# Point defects in crystals that contain sulfur: gap between filled and empty levels and maximum atomic spin moment

Each row is one of 9 point defects in crystals that contain sulfur. The columns hold gap between filled and empty levels and maximum atomic spin moment. The values come from HSEsol calculations run in VASP. The crystal structures were relaxed with PBEsol before these calculations.

| crystal | crystal structure | defect | gap between filled and empty levels (eV) | max. spin moment of an atom (μB) |
|---|---|---|---|---|
| CdZnS2 | P3m1 | 11.1% Sb | 0.000 | 0.02 |
| ZnIn2S4 | I4_1/amd | Li-doped, cell of 28 atoms | 0.000 | 0.09 |
| In2SeS | – | 11.1% Sb, sheet | 0.115 | 0.26 |
| CdHgSeS | P3m1 | Sb-doped, cell of 36 atoms | 0.186 | 0.18 |
| Y2Nb2SeSN4 | P-6m2 | 25% C | 0.398 | 0.31 |
| LiGaS2 | P3m1 | Ga vacancy, cell of 35 atoms | 0.566 | 0.83 |
| Al6Te2Se3S | – | As-doped, sheet, cell of 36 atoms | 0.976 | 0.28 |
| FePS3 | – | P vacancy, sheet, cell of 29 atoms | 1.061 | 0.58 |
| Pt3Se5S | – | N-doped, sheet, cell of 36 atoms | 1.926 | 0.60 |

- Crystals with a larger gap between filled and empty levels mostly have a larger maximum atomic spin moment as well.
- The P vacancy in FePS3 and the Ga vacancy in LiGaS2 are one exception to this. The gap between filled and empty levels of the P vacancy in FePS3 is larger (1.061 eV against 0.566 eV). Its maximum atomic spin moment is smaller (0.58 μB against 0.83 μB).
- The maximum atomic spin moment ranges from 0.02 μB for CdZnS2 with 11.1% Sb to 0.83 μB for the Ga vacancy in LiGaS2.